This memo reports Fermi velocity and formation energy for 11 crystals of space group Cmcm. All values come from PBEsol calculations in GPAW.

```
crystal  mean Fermi velocity (×10⁵ m/s)  formation energy (eV/atom)
WC                                  7.1                       0.321
CoRh                                2.1                       0.084
AlW                                 3.9                       0.080
CsSi                                3.2                       0.048
GaSb                               10.2                      −0.016
CaAg                                5.4                      −0.307
ZrNi                                3.1                      −0.486
CaSi                                3.7                      −0.580
BaPb                                3.8                      −0.637
VB                                  4.0                      −0.887
ScSi                                4.3                      −0.914
```

The table shows no clear relation between the Fermi velocity and the formation energy.